## Calculated ionisation energy, electron affinity and surface energy of films that contain bismuth

The table lists the ionisation energy, electron affinity and surface energy of 10 films that contain bismuth, calculated with PBE in VASP.

```
crystal           crystal structure    film  ionisation energy (eV)  electron affinity (eV)  surface energy (J/m²)
Y2Pt2BiSb(11-20)                R3m   4.7 Å                   3.484                     3.4                    1.0
AlGa3Bi2As2(010)                 Cm   6.5 Å                   4.618                     4.5                    0.4
PtBiTe(001)                   P2_13   6.8 Å                   4.514                     4.3                    0.4
Ba2InBi(110)                   Amm2   7.2 Å                   2.760                     2.6                    0.3
Bi2TeO2(101)                 I4/mmm   3.8 Å                   4.636                     3.7                    0.3
RbBiO2(001)                    C2/c  10.1 Å                   4.341                     2.2                    0.2
NaBiSe2(001)                  Fd-3m   9.1 Å                   4.826                     3.6                    0.2
KBiS2(11-20)                   R-3m   4.2 Å                   4.547                     2.2                    0.2
BiSeI(010)                     Pnma   4.2 Å                   5.995                     4.0                    0.1
BiSb3Te4Se2(010)                 Cm   4.2 Å                   5.049                     3.6                    0.1
```

As a rule, where the surface energy is higher, the ionisation energy is lower. Exceptions exist. For AlGa3Bi2As2(010), the surface energy is 0.4 J/m² and the ionisation energy 4.618 eV, for RbBiO2(001) they are 0.2 J/m² and 4.341 eV, so the surface energy of AlGa3Bi2As2(010) is higher while its ionisation energy is higher. One more counterexample is given by PtBiTe(001) and Ba2InBi(110). The surface energy of PtBiTe(001), 0.4 J/m², is higher than the 0.3 J/m² of Ba2InBi(110), yet the ionisation energy of PtBiTe(001), 4.514 eV, is higher than the 2.760 eV of Ba2InBi(110). The mean ionisation energy is 5.290 eV among the 3 crystals that contain selenium and 4.129 eV among the rest.